I calculated the band gaps of 8 crystals that contain platinum with LAK, using VASP, and collected the results in the table below. The geometries were relaxed with rev-vdW-DF2 in a separate step before I ran these calculations. The mean atomic mass is not a result of the calculations. It follows directly from each formula.

```
crystal    structure  band gap (eV)  mean atomic mass (u)
PtSnSe3S        C2/m           0.70                    97
HfPtS4          P2/m           1.13                    84
PtSi4SnC4        R3m           0.46                    47
ZnPtO2        P4/nmm           1.25                    73
PtWSe4        Pmn2_1           0.00                   116
PdPtTe4       P2_1/c           0.00                   135
PdPtS4        P2_1/c           0.61                    72
VPtS4           P2/m           0.00                    62
```

With mean atomic mass values of 73 u and 72 u, ZnPtO2 and PdPtS4 are almost alike in this respect. Their band gap values, 1.25 eV and 0.61 eV, are not. Across this table, the band gap shows no clear dependence on the mean atomic mass.